For 13 point defects in crystals that contain indium, we calculated the maximum gap near the Fermi level and maximum atomic spin moment with PBE in VASP, and the results are collected below.

```
crystal      crystal structure                                                                  defect  max. gap near the Fermi level (eV)  max. spin moment of an atom (μB)
ScGa2InO6                P-3m1                                               P-doped, cell of 30 atoms                                 0.4                             0.312
InAlN2                    P3m1                                            Al vacancy, cell of 35 atoms                                 0.6                             0.441
In2O3                     Ia-3                                              Cd-doped, cell of 40 atoms                                 0.7                             0.091
GaInTeSe                     –                              Ga-on-Te antisite, sheet, cell of 36 atoms                                 0.8                             0.136
ZnIn2S4                 spinel                                     Zn-on-In antisite, cell of 28 atoms                                 1.0                             0.076
Sc6InN7                   Immm                              Sc vacancy (site 1 of 3), cell of 27 atoms                                 1.0                             0.117
AlInCdO4                  Imma                                            Cd vacancy, cell of 27 atoms                                 1.1                             0.425
In2CdS4                 spinel                                            Cd vacancy, cell of 27 atoms                                 1.1                             0.198
YInO3                      R32                                               N-doped, cell of 30 atoms                                 1.2                             0.518
Ba4In2Te2S5             P4/mbm                                            In vacancy, cell of 25 atoms                                 1.4                             0.346
GaInO3                     R3c                                            Ga vacancy, cell of 39 atoms                                 1.5                             0.361
Al2InN3                 Cmc2_1                                                                 16.7% C                                 1.5                             0.279
NaInO2                    R-3m  Na vacancy, +2.4% biaxial strain in the (0001) plane, cell of 27 atoms                                 1.7                             0.107
```

Across these crystals, the maximum atomic spin moment and the maximum gap near the Fermi level do not appear to be related in any obvious way. The maximum atomic spin moment ranges from 0.076 μB for the Zn-on-In antisite in ZnIn2S4 up to 0.518 μB for N-doped YInO3. Taking only the 3 crystals that contain aluminium, the mean maximum atomic spin moment is 0.382 μB. For the others it is 0.226 μB.